Here you will find 13 crystals of space group I-42d together with their density, minimum direct gap and maximum zone-centre phonon frequency without LO shift. Every value comes from an HSE06 calculation run in the unnamed code.

```json
[
  {"crystal": "SiO2", "density (g/cm³)": 2.164, "minimum direct gap (eV)": 7.60, "max. phonon at Γ, no LO shift (cm⁻¹)": 1154},
  {"crystal": "LiGaS2", "density (g/cm³)": 2.917, "minimum direct gap (eV)": 4.20, "max. phonon at Γ, no LO shift (cm⁻¹)": 375},
  {"crystal": "NaAlTe2", "density (g/cm³)": 3.723, "minimum direct gap (eV)": 3.14, "max. phonon at Γ, no LO shift (cm⁻¹)": 332},
  {"crystal": "SnSe2", "density (g/cm³)": 4.566, "minimum direct gap (eV)": 2.32, "max. phonon at Γ, no LO shift (cm⁻¹)": 247},
  {"crystal": "GaCuS2", "density (g/cm³)": 4.324, "minimum direct gap (eV)": 2.15, "max. phonon at Γ, no LO shift (cm⁻¹)": 364},
  {"crystal": "MgGeP2", "density (g/cm³)": 2.994, "minimum direct gap (eV)": 2.11, "max. phonon at Γ, no LO shift (cm⁻¹)": 393},
  {"crystal": "AlAgTe2", "density (g/cm³)": 5.254, "minimum direct gap (eV)": 2.09, "max. phonon at Γ, no LO shift (cm⁻¹)": 317},
  {"crystal": "CdSiAs2", "density (g/cm³)": 5.024, "minimum direct gap (eV)": 1.42, "max. phonon at Γ, no LO shift (cm⁻¹)": 395},
  {"crystal": "GaCuSe2", "density (g/cm³)": 5.455, "minimum direct gap (eV)": 1.36, "max. phonon at Γ, no LO shift (cm⁻¹)": 248},
  {"crystal": "CuInS2", "density (g/cm³)": 4.672, "minimum direct gap (eV)": 1.29, "max. phonon at Γ, no LO shift (cm⁻¹)": 327},
  {"crystal": "AgInTe2", "density (g/cm³)": 5.799, "minimum direct gap (eV)": 0.98, "max. phonon at Γ, no LO shift (cm⁻¹)": 165},
  {"crystal": "ZnSnAs2", "density (g/cm³)": 5.433, "minimum direct gap (eV)": 0.67, "max. phonon at Γ, no LO shift (cm⁻¹)": 236},
  {"crystal": "SiPbAs2", "density (g/cm³)": 6.399, "minimum direct gap (eV)": 0.47, "max. phonon at Γ, no LO shift (cm⁻¹)": 410}
]
```

At the upper end of the density range is SiPbAs2, with 6.399 g/cm³. At the lower end is SiO2, with 2.164 g/cm³. Crystals with a larger minimum direct gap tend to have a lower density, though not in every case. An example that goes the other way: the minimum direct gap of SnSe2 (2.32 eV) is larger than that of MgGeP2 (2.11 eV), and still SnSe2 has a higher density, 4.566 g/cm³ compared with 2.994 g/cm³. Grouping the rows helps here: the crystals that contain arsenic, 3 in all, have a mean density of 5.619 g/cm³, and the others have a mean of 4.187 g/cm³. Although MgGeP2 and AlAgTe2 match closely in minimum direct gap, at 2.11 eV and 2.09 eV, they differ clearly in density, at 2.994 g/cm³ and 5.254 g/cm³.